**Computed formation energy, mean nearest-neighbour distance and minimum direct gap of crystals that contain lanthanum**

The table below covers 12 crystals that contain lanthanum. Its columns give the formation energy, mean nearest-neighbour distance and minimum direct gap. None of these values was measured. They come from r2SCAN calculations in the unnamed code.

```
crystal       structure  formation energy (eV/atom)  mean nearest-neighbour distance (Å)  minimum direct gap (eV)
LaTaSe4          Cmc2_1                     -1.3124                                2.591                      0.3
La2TiFeS6         Fm-3m                     -1.5775                                2.463                      0.6
LaYSc8Ga2N12       C2/m                     -1.6033                                2.221                      0.4
LaSc2N3           P-3m1                     -1.7995                                2.351                      0.6
LaZnPO           P4/nmm                     -2.0885                                2.422                      0.9
KSrLaTeO6         F-43m                     -2.1818                                2.158                      3.0
LaAgSO           P4/nmm                     -2.2378                                2.530                      1.8
LaAgO2         I4_1/amd                     -2.3060                                2.418                      1.8
LaYO3             P-6m2                     -3.5099                                2.338                      2.6
LaYO3              P3m1                     -3.7283                                2.328                      4.9
LaY3O6             P3m1                     -3.7681                                2.312                      4.8
LaScO3             R-3c                     -3.8197                                2.145                      4.6
```

Compare the minimum direct gap with the formation energy. On the whole, a larger minimum direct gap comes with a lower formation energy. Compare KSrLaTeO6 with LaAgO2. The minimum direct gap is 3.0 eV for KSrLaTeO6 and 1.8 eV for LaAgO2. By the tendency, you would expect the opposite of what we find: the formation energy of KSrLaTeO6 is higher, -2.1818 eV/atom against -2.3060 eV/atom. Also look at LaYO3 (P3m1) and LaScO3. With 4.9 eV, LaYO3 (P3m1) has a larger minimum direct gap than LaScO3, which has 4.6 eV. The formation energy does not follow. It is -3.7283 eV/atom for LaYO3 (P3m1) and -3.8197 eV/atom for LaScO3. So the formation energy of LaYO3 (P3m1) is higher.